**Calculated density, formation energy and lattice parameter a for crystals of space group R-3m that contain iridium**

Using LDA in the unnamed plane-wave code, we computed the density, formation energy and lattice parameter a of 6 crystals of space group R-3m that contain iridium. The table summarizes these results.

```
crystal	density (g/cm³)	formation energy (eV/atom)	a (Å)
PtIr	22.5	0.09	2.734
CoIr	17.2	0.04	2.612
NiIr	17.1	0.03	2.624
FeIr	16.6	-0.05	2.623
NiPt2IrSi2	13.3	-0.15	3.366
AlIr	13.3	-0.62	2.807
```

A higher formation energy usually goes with a higher density in this set.